# Density of states near the Fermi level and maximum atomic spin moment: results for films that contain manganese

This table holds density of states near the Fermi level and maximum atomic spin moment for 8 films that contain manganese. The calculations used r2SCAN as implemented in VASP. The relaxed structures come from PBEsol.

| crystal | crystal structure | film | DOS within 0.2 eV of the Fermi level (states/eV per atom) | max. spin moment of an atom (μB) |
|---|---|---|---|---|
| MnFe(110) | CsCl type | 3.9 Å | 0.878 | 3.716 |
| MnSi(001) | P2_13 | 6.7 Å | 0.541 | 3.228 |
| MnFe6(100) | C2/m | 4.4 Å | 0.970 | 2.948 |
| MnAlGe(100) | P4/nmm | 7.7 Å | 0.364 | 3.257 |
| SrMn2As2(11-20) | P-3m1 | 7.9 Å | 0.494 | 3.548 |
| Mn2B(100) | I4/mcm | 10.0 Å | 0.771 | 3.449 |
| Mn2Sb(100) | P4/nmm | 3.9 Å | 0.538 | 3.776 |
| LiMnAs(100) | P4/nmm | 9.6 Å | 0.550 | 3.389 |

There is no clear trend between maximum atomic spin moment and density of states near the Fermi level among these crystals. Mn2Sb(100) has the largest maximum atomic spin moment, at 3.776 μB. MnFe6(100) has the smallest maximum atomic spin moment, at 2.948 μB.